Listed here are the distance to the site's neighbours and change in volume per atom of 14 point defects in crystals that contain boron. Each value was computed with PBE in VASP.

```
crystal    crystal structure                                                              defect  mean distance to neighbours (Å)  change in volume (%)
MgB2                  P6/mmm                                          Fe-doped, cell of 24 atoms                             2.40                 −4.09
B2AsN                  P-4m2                                           S-doped, cell of 32 atoms                             1.94                 −1.15
LaB4C2                  Amm2                                          Ce-doped, cell of 28 atoms                             2.98                 −0.65
ScCo3B2               P6/mmm                                                             8.33% C                             1.97                 −0.45
FeCoB                   Fmmm                                                             8.33% C                             2.14                 −0.09
B5PN4                    R3m                                                             8.33% C                             1.60                  0.61
B2Te5                   I4/m                                                            12.5% Zn                             2.63                  0.63
FeNiB2                  Amm2                                          Cu-doped, cell of 24 atoms                             2.20                  0.87
GaBP2                    R3m                    14.3% Si, +1% biaxial strain in the (0001) plane                             2.33                  0.92
AlGa2B2P5                R3m                                          As-doped, cell of 30 atoms                             2.38                  0.97
YB2                   P6/mmm  Cl-doped, −1% biaxial strain in the (0001) plane, cell of 24 atoms                             2.41                  1.94
GaB2P3                Cmc2_1                                          Sn-doped, cell of 24 atoms                             2.48                  2.16
Ta5B6                   Cmmm                                                             16.7% N                             2.15                  3.18
FeB4                    Pnnm                                                             6.25% P                             1.89                  5.23
```

The change in volume per atom is largest for FeB4 with 6.25% P (5.23 %) and smallest for Fe-doped MgB2 (−4.09 %). Sorting these crystals by distance to the site's neighbours gives no clear order in change in volume per atom. Fe-doped MgB2 and As-doped AlGa2B2P5 nearly match in distance to the site's neighbours, at 2.40 Å and 2.38 Å. They differ clearly in change in volume per atom, at −4.09 % and 0.97 %.